## Results for point defects in crystals that contain nickel: defect formation energy and density of states near the Fermi level

Calculations with PBE, run in Quantum ESPRESSO, provide the defect formation energy and density of states near the Fermi level of the 11 point defects in crystals that contain nickel below.

| crystal | crystal structure | defect | defect formation energy (eV) | DOS within 0.4 eV of the Fermi level (states/eV per atom) |
|---|---|---|---|---|
| Co3NiSi8 | I4/mmm | Si-on-Co antisite (site 2 of 2), cell of 24 atoms | 3.0 | 0.27 |
| SrNi2As2 | I4/mmm | As interstitial, +1.2% biaxial strain in the (001) plane, cell of 26 atoms | 2.4 | 0.61 |
| NiAs2 | Pa-3 | Ni vacancy, cell of 23 atoms | 2.0 | 0.43 |
| Al4Ni | R-3m | Al interstitial, cell of 36 atoms | 1.9 | 0.40 |
| Ni | R-3m | Ni vacancy, +1.6% biaxial strain in the (111) plane, cell of 26 atoms | 1.6 | 1.57 |
| NiSb2 | Pnnm | Sb vacancy, cell of 23 atoms | 1.4 | 0.50 |
| LaNiBN | P4/nmm | B-on-Ni antisite, cell of 32 atoms | 1.4 | 0.36 |
| Ni3Sn2PCl | R3m | Cl vacancy, cell of 27 atoms | 1.3 | 0.55 |
| NiPdGe | P4/nmm | Ni vacancy, cell of 23 atoms | 0.9 | 0.24 |
| AlNiCuAg | F-43m | Cu vacancy, cell of 31 atoms | 0.5 | 0.44 |
| Al2NiCu | P4/mmm | Ni-on-Al antisite, cell of 32 atoms | 0.4 | 0.33 |

No clear pattern connects the defect formation energies in this table with the densities of states near the Fermi level. Of all entries, the Ni vacancy in Ni has the highest density of states near the Fermi level (1.57 states/eV per atom) and the Ni vacancy in NiPdGe the lowest density of states near the Fermi level (0.24 states/eV per atom). These energies describe neutral defects. The pure elements serve as the source and sink for exchanged atoms.